Minimum optical phonon frequency, lattice parameter c and mean nearest-neighbour distance for a set of crystals with the wurtzite structure

This table lists the minimum optical phonon frequency, lattice parameter c and mean nearest-neighbour distance of 10 crystals with the wurtzite structure, which I calculated with PBEsol in ABINIT.

```
crystal  min. optical phonon at Γ (cm⁻¹)  c (Å)  mean nearest-neighbour distance (Å)
BeO                               328.23  4.371                               1.6435
AlN                               235.79  4.983                               1.8912
SiC                               255.29  5.045                               1.8821
GaN                               136.58  5.193                               1.9484
BP                                209.68  5.280                               1.9542
CdO                                59.13  5.662                               2.1834
InN                                83.56  5.717                               2.1559
CdS                                37.47  6.715                               2.5224
CdSe                               32.95  7.025                               2.6339
CdTe                               26.21  7.522                               2.8120
```

Of all the crystals here, BeO has the highest minimum optical phonon frequency (328.23 cm⁻¹) and CdTe the lowest minimum optical phonon frequency (26.21 cm⁻¹). As a rule, the minimum optical phonon frequency is lower where the mean nearest-neighbour distance is larger, though not in every case. Against this tendency, the minimum optical phonon frequency of BP (209.68 cm⁻¹) is higher than that of GaN (136.58 cm⁻¹), although BP has a larger mean nearest-neighbour distance (1.9542 Å against 1.9484 Å).